## Results for crystals of space group Pm: density, formation energy and mean nearest-neighbour distance

This table lists the density, formation energy and mean nearest-neighbour distance of 10 crystals of space group Pm, as calculated with r2SCAN in VASP. The column for mean atomic mass is derived from the formula alone.

| crystal | density (g/cm³) | mean atomic mass (u) | formation energy (eV/atom) | mean nearest-neighbour distance (Å) |
|---|---|---|---|---|
| Al7InSb3As2P3 | 3.8 | 57.0 | -0.44 | 2.452 |
| Mg2ZnCdO4 | 4.7 | 36.3 | -2.15 | 1.994 |
| B5Sb3As8 | 5.0 | 63.7 | 0.21 | 2.105 |
| Zn4TeSe2S | 5.2 | 72.4 | -0.77 | 2.417 |
| MgZn5Cd2O8 | 5.7 | 44.0 | -1.67 | 1.992 |
| GaGeSnSb3Te8 | 6.3 | 117.7 | -0.05 | 2.902 |
| Bi4SeS3I4 | 6.3 | 126.6 | -0.56 | 2.819 |
| Cu2AgGe | 9.0 | 76.9 | 0.11 | 2.567 |
| CoNiPt2Si4 | 9.7 | 77.5 | -0.60 | 2.306 |
| Nb2PtIrW4 | 16.8 | 163.6 | -0.14 | 2.581 |

In most cases, the crystals whose mean atomic mass is higher also have a larger mean nearest-neighbour distance. One exception is CoNiPt2Si4: its mean atomic mass is higher than that of Al7InSb3As2P3 (77.5 u against 57.0 u), yet its mean nearest-neighbour distance is smaller (2.306 Å against 2.452 Å). The comparison of Nb2PtIrW4 with GaGeSnSb3Te8 gives one more exception. Here Nb2PtIrW4 shows the higher mean atomic mass, 163.6 u against 117.7 u, whereas its mean nearest-neighbour distance of 2.581 Å is smaller than the value of 2.902 Å for GaGeSnSb3Te8.